### Crystals that contain selenium: effective hole mass and effective electron mass

Here we give calculated effective hole mass and effective electron mass for 10 crystals that contain selenium. All values come from rVV10 runs in the unnamed code.

<table>
<tr><th>crystal</th><th>structure</th><th>hole mass (mₑ)</th><th>electron mass (mₑ)</th></tr>
<tr><td>H8Se3C16</td><td>P2_12_12_1</td><td>3.5</td><td>3.173</td></tr>
<tr><td>H4SeC7</td><td>Pbca</td><td>1.5</td><td>2.271</td></tr>
<tr><td>MgSc2Se4</td><td>R-3m</td><td>1.4</td><td>1.912</td></tr>
<tr><td>SnH20Se2C8Cl4</td><td>P2_1/c</td><td>2.8</td><td>1.528</td></tr>
<tr><td>Pt4SeS3O4</td><td>P3m1</td><td>0.6</td><td>0.557</td></tr>
<tr><td>ThSe2S</td><td>Pm</td><td>1.4</td><td>0.402</td></tr>
<tr><td>Ge4SnTe4Se</td><td>R3m</td><td>0.3</td><td>0.244</td></tr>
<tr><td>Ga2Se3S2</td><td>Cm</td><td>0.3</td><td>0.189</td></tr>
<tr><td>GeSb2Te3Se</td><td>R3m</td><td>0.2</td><td>0.130</td></tr>
<tr><td>Ga4Se3S</td><td>Cm</td><td>0.2</td><td>0.098</td></tr>
</table>

Crystals with a larger effective electron mass tend to have a larger effective hole mass as well. Despite an effective electron mass of 2.271 mₑ, larger than the 1.528 mₑ of SnH20Se2C8Cl4, H4SeC7 has an effective hole mass of 1.5 mₑ, which is smaller than the 2.8 mₑ of SnH20Se2C8Cl4. The largest effective electron mass in the table belongs to H8Se3C16 (3.173 mₑ), the smallest to Ga4Se3S (0.098 mₑ).